Calculated Young's modulus, transverse speed of sound and elastic constant C12 of crystals that contain copper

Using PET-OMat-S as implemented in UPET, we obtain the Young's modulus, transverse speed of sound and elastic constant C12 of 12 crystals that contain copper, shown in the table.

```
crystal	Young's modulus (GPa)	transverse speed of sound (km/s)	C12 (GPa)
CuPtIr (P3m1)	253.9	2.335	170
Co2Ni3Cu3 (P-4m2)	192.8	2.846	154
Cu2Ir (I4/mmm)	182.2	2.219	151
NiCuRu2 (R3m)	258.6	3.081	146
Al2Co2Cu3 (R3m)	133.0	2.682	108
TiNb2Cu6Pt (P4mm)	127.0	2.207	107
AlCu2Ag (P-3m1)	92.1	2.107	98
CoCuSn2 (P-3m1)	94.1	2.065	89
Li2CuGe (F-43m)	102.8	2.985	48
LiCu2H6 (P321)	86.3	3.067	36
CrCuAsI (R3m)	47.5	1.744	34
K4CuAs2 (R-3m)	19.6	1.776	10
```

Of all crystals listed, NiCuRu2 shows the highest Young's modulus, at 258.6 GPa, while K4CuAs2 shows the lowest, at 19.6 GPa. The data show a broad trend in which the elastic constant C12 is higher where the Young's modulus is higher. The tendency does not hold for NiCuRu2 and Co2Ni3Cu3. With a Young's modulus of 258.6 GPa, NiCuRu2 exceeds Co2Ni3Cu3 (192.8 GPa) in this respect, but its elastic constant C12 of 146 GPa is lower than that of Co2Ni3Cu3, which is 154 GPa. Another exception involves Li2CuGe and AlCu2Ag. The Young's modulus of Li2CuGe is higher, at 102.8 GPa compared with 92.1 GPa, but its elastic constant C12 of 48 GPa is lower than the 98 GPa of AlCu2Ag.